### Computed values of ionisation energy, band gap and electron affinity for films with (010) faces

I used CP2K 2026.2 with PBE+D4 to calculate the ionisation energy, band gap and electron affinity of 6 films with (010) faces. The table collects the results.

```json
[
  {"crystal": "Cd2SbAs(010)", "crystal structure": "–", "film": "8 Å, Sb at the surface", "ionisation energy (eV)": 4.19, "band gap (eV)": 0.5, "electron affinity (eV)": 3.7},
  {"crystal": "CdAs(010)", "crystal structure": "–", "film": "8 Å, As at the surface", "ionisation energy (eV)": 4.37, "band gap (eV)": 0.6, "electron affinity (eV)": 3.7},
  {"crystal": "Cd2BiAs(010)", "crystal structure": "–", "film": "8 Å, Bi at the surface", "ionisation energy (eV)": 4.02, "band gap (eV)": 0.3, "electron affinity (eV)": 3.7},
  {"crystal": "Cd2AsP(010)", "crystal structure": "–", "film": "8 Å, P at the surface", "ionisation energy (eV)": 4.58, "band gap (eV)": 0.6, "electron affinity (eV)": 3.9},
  {"crystal": "Al2GaAs3(010)", "crystal structure": "Imm2", "film": "12.1 Å", "ionisation energy (eV)": 5.03, "band gap (eV)": 1.1, "electron affinity (eV)": 3.9},
  {"crystal": "In3SbP2(010)", "crystal structure": "Imm2", "film": "13.1 Å", "ionisation energy (eV)": 4.58, "band gap (eV)": 0.4, "electron affinity (eV)": 4.2}
]
```

The ionisation energy of Al2GaAs3(010), 5.03 eV, is the highest in the table, and that of Cd2BiAs(010), 4.02 eV, is the lowest. Crystals with a larger electron affinity mostly have a higher ionisation energy as well. One deviation concerns In3SbP2(010) and Al2GaAs3(010): with 4.2 eV against 3.9 eV, In3SbP2(010) has the larger electron affinity, yet its ionisation energy, 4.58 eV, is lower than the 5.03 eV of Al2GaAs3(010).